The workflow computed lattice parameter a, Poisson's ratio, transverse speed of sound and lattice parameter b for 6 crystals of space group Pnma. It used HSE06 as the method and the unnamed code as the program. The results are collected in the following table.

```
crystal  a (Å)  Poisson's ratio  transverse speed of sound (km/s)  b (Å)
Y2O3      5.95            0.291                               3.5   3.31
PdGe      5.84            0.337                               2.3   3.48
IrGe      5.62            0.354                               2.0   3.43
Sc2O3     5.59            0.295                               4.3   3.04
NiSi      5.16            0.356                               3.0   3.31
Al2Ru     5.02            0.280                               3.9   4.13
```

In this table, a higher Poisson's ratio tends to go with a lower transverse speed of sound. The tendency has exceptions. Sc2O3 and Y2O3 are an example of an exception. Although the Poisson's ratio of Sc2O3 is higher, at 0.295 against 0.291, its transverse speed of sound is higher, at 4.3 km/s against 3.5 km/s. The transverse speed of sound is highest for Sc2O3 (4.3 km/s) and lowest for IrGe (2.0 km/s). The Poisson's ratio is almost equal for IrGe (0.354) and NiSi (0.356). The transverse speed of sound, however, is 2.0 km/s for the first and 3.0 km/s for the second.